Crystals of two elements compared by minimum optical phonon frequency and elastic constant C44

The table lists the minimum optical phonon frequency and elastic constant C44 of 10 crystals of two elements, calculated with PBEsol in VASP 6.6.1.

```
crystal             min. optical phonon at Γ (cm⁻¹)  C44 (GPa)
Ni3Pt (Cu3Au type)                              159     142.08
TaNi3 (I4/mmm)                                  164     133.27
NbO2 (rutile)                                   105      92.31
NiP2 (Pa-3)                                     160      77.41
ScZn2 (I4/mmm)                                  148      72.89
SrSi2 (CdI2 type)                               156      46.30
Bi4Se3 (R-3m)                                    28      30.01
InAs (Pa-3)                                      41      27.38
CdTe (P6_422)                                    17      19.01
KN3 (P4/mmm)                                     86       0.03
```

The highest elastic constant C44 belongs to Ni3Pt, at 142.08 GPa, and the lowest elastic constant C44 to KN3, at 0.03 GPa. Crystals with a higher elastic constant C44 mostly have a higher minimum optical phonon frequency. NbO2 breaks this tendency: its elastic constant C44 is higher than that of SrSi2 (92.31 GPa against 46.30 GPa), yet its minimum optical phonon frequency is lower (105 cm⁻¹ against 156 cm⁻¹).